# Ionisation energy and surface energy of films with (0001) faces

The 12 films with (0001) faces in the table below were treated with PBE in SIESTA 5.4.2, and their calculated ionisation energy and surface energy are listed.

| crystal | crystal structure | film | ionisation energy (eV) | surface energy (J/m²) |
|---|---|---|---|---|
| SiO2(0001) | P3_121 | 5.5 Å | 8.289 | 2.34 |
| Sc2O3(0001) | P-3m1 | 5.5 Å | 6.891 | 0.54 |
| Ga2O3(0001) | R-3c | 4.5 Å | 6.168 | 1.09 |
| Si3N4(0001) | P6_3/m | 5.8 Å | 6.097 | 2.67 |
| YOF(0001) | R-3m | 18.8 Å | 6.093 | 1.05 |
| In2Se3(0001) | R-3c | 6.3 Å | 5.737 | 0.16 |
| Al2O3(0001) | R-3c | 4.4 Å | 5.669 | 1.94 |
| GaInO3(0001) | R-3 | 4.8 Å | 5.209 | 1.18 |
| InMo3Te3(0001) | P6_3/m | 9.2 Å | 4.276 | 0.82 |
| TiC(0001) | P6_3/mmc | 4.3 Å | 4.099 | 1.70 |
| Y2O3(0001) | R-3c | 10.1 Å | 3.328 | 1.45 |
| Li3Sb(0001) | P6_3/mmc | 12.5 Å | 2.801 | 0.41 |

The data show no consistent trend linking the surface energy to the ionisation energy. In2Se3(0001) and Al2O3(0001) have almost the same ionisation energy (5.737 eV and 5.669 eV) but clearly different values of the surface energy (0.16 J/m² and 1.94 J/m²). The 7 crystals that contain oxygen have a mean ionisation energy of 5.950 eV, compared with 4.602 eV for the remainder. The highest ionisation energy in the table is that of SiO2(0001) (8.289 eV), and the lowest is that of Li3Sb(0001) (2.801 eV).